For 9 crystals of the CsCl type, the lattice parameter a, Fermi velocity and density given here were computed at the r2SCAN level using VASP.

\begin{tabular}{lrrr}
\hline
crystal & a (Å) & mean Fermi velocity (×10⁵ m/s) & density (g/cm³) \\
\hline
YIn & 3.75 & 4.850 & 6.394 \\
ZrNi & 3.19 & 4.587 & 7.649 \\
TiTc & 3.09 & 6.052 & 8.184 \\
ThSn & 3.88 & 3.633 & 9.970 \\
GaPd & 3.08 & 9.183 & 10.006 \\
ThSb & 3.87 & 4.304 & 10.175 \\
ThAs & 3.65 & 4.800 & 10.474 \\
ThBi & 3.94 & 4.027 & 11.978 \\
PdBi & 3.49 & 10.704 & 12.335 \\
\hline
\end{tabular}

- The highest Fermi velocity in the table belongs to PdBi (10.704 ×10⁵ m/s), and the lowest to ThSn (3.633 ×10⁵ m/s).
- Crystals with a higher Fermi velocity tend to have a smaller lattice parameter a, although the trend is not without exceptions.
- YIn and ZrNi run counter to this tendency. YIn has the higher Fermi velocity of the two, 4.850 ×10⁵ m/s against 4.587 ×10⁵ m/s, but a larger lattice parameter a, 3.75 Å against 3.19 Å.
- The 4 crystals that contain thorium have a mean Fermi velocity of 4.191 ×10⁵ m/s, compared with 7.075 ×10⁵ m/s for the others.
- In the sequence ThAs 4.800 ×10⁵ m/s, ThSb 4.304 ×10⁵ m/s, ThBi 4.027 ×10⁵ m/s, where a single element descends its group, each step reduces the Fermi velocity.